For 11 oxygen vacancies, the defect formation energy and gap between filled and empty levels were computed at the PBEsol level with GPAW. The values are given in the table.

| crystal | crystal structure | defect | defect formation energy (eV) | gap between filled and empty levels (eV) |
|---|---|---|---|---|
| LuScTa2O8 | P2 | O vacancy (next to 1 Lu, 1 Sc and 1 Ta), cell of 23 atoms | 6.836 | 0.83 |
| MgZn3O4 | P3m1 | O vacancy (site 3 of 4), cell of 31 atoms | 5.294 | 0.92 |
| ZnSiO3 | Imm2 | O vacancy (site 1 of 4), cell of 29 atoms | 5.252 | 2.30 |
| MoPbO4 | I4_1/a | O vacancy, cell of 23 atoms | 5.208 | 0.00 |
| GeSn3O8 | P2/m | O vacancy (site 1 of 4), cell of 23 atoms | 4.240 | 0.29 |
| MgZn2O3 | P3m1 | O vacancy (site 4 of 6), cell of 35 atoms | 3.819 | 1.46 |
| BaSb2O6 | P-31m | O vacancy, cell of 26 atoms | 3.727 | 1.60 |
| Ba2In2O5 | Ima2 | O vacancy (site 1 of 3), cell of 35 atoms | 3.330 | 1.44 |
| NbO2 | I4_1/a | O vacancy (site 2 of 2), cell of 23 atoms | 2.027 | 0.00 |
| HfO2 | P2_1/c | O vacancy (4-fold site), cell of 23 atoms | 1.035 | 1.29 |
| ZnHgSeSO8 | Pm | O vacancy (site 6 of 6), cell of 23 atoms | 0.987 | 1.93 |

No clear relation between the defect formation energy and the gap between filled and empty levels was found in this table. Neutral defects were assumed throughout. Atoms added or removed were exchanged with the pure elements when computing defect energies.